**Density of states near the Fermi level and work function in films with (100) faces that contain aluminium**

For this comparison I took 21 films with (100) faces that contain aluminium and calculated their density of states near the Fermi level and work function with PBE, using SIESTA. The geometries were relaxed beforehand, using PBEsol.

```
crystal	crystal structure	film	DOS within 0.2 eV of the Fermi level (states/eV per atom)	work function (eV)
TiAl2(100)	Cmmm	3.9 Å	0.772	3.793
Nb2Al3W3(100)	–	8 Å, W at the surface	0.744	4.484
Al6In(100)	C2/m	9.4 Å	0.507	3.843
Al6Co2RhRu3(100)	P2/m	18.6 Å	0.645	4.570
Ta2AlGa4Tl(100)	–	8 Å, Tl at the surface	0.566	4.143
Ti2Al7Cu9(100)	–	9 Å, Ti at the surface	0.523	3.279
AlCu(100)	–	9 Å, Al at the surface	0.348	3.828
Al7Ni2Cu9(100)	–	9 Å, Ni at the surface	0.511	4.185
Al4CuPt(100)	I422	12.2 Å	0.404	4.065
Ta2AlGa4Sn(100)	–	8 Å, Sn at the surface	0.360	4.108
Al4Ni3Pt(100)	Cmmm	14.6 Å	0.438	4.056
V2Al5(100)	P4/mbm	9.0 Å	0.925	3.879
Al4CuRu(100)	P2_1/m	8.2 Å	0.450	4.218
Nb2Al3Ni3(100)	–	8 Å, Ni at the surface	1.055	3.940
Al4CuIr(100)	I422	9.0 Å	0.400	4.058
Sc2AlIn3N6(100)	–	10 Å, Al at the surface	0.209	5.008
Ta2AlGa4In(100)	–	8 Å, In at the surface	0.536	4.177
Nb2Al3Ga3(100)	–	8 Å, Ga at the surface	0.651	4.126
ZrAl3(100)	I4/mmm	10.0 Å	0.429	3.965
Al3Co2(100)	C2/m	11.1 Å	0.585	3.866
NbAl3(100)	I4/mmm	7.6 Å	0.597	4.082
```

The work functions range from 3.279 eV for Ti2Al7Cu9(100) up to 5.008 eV for Sc2AlIn3N6(100). I looked for a link between the work function and the density of states near the Fermi level in these crystals and did not find a clear one. The work function barely separates TiAl2(100) (3.793 eV) from AlCu(100) (3.828 eV). The density of states near the Fermi level does, at 0.772 states/eV per atom against 0.348 states/eV per atom.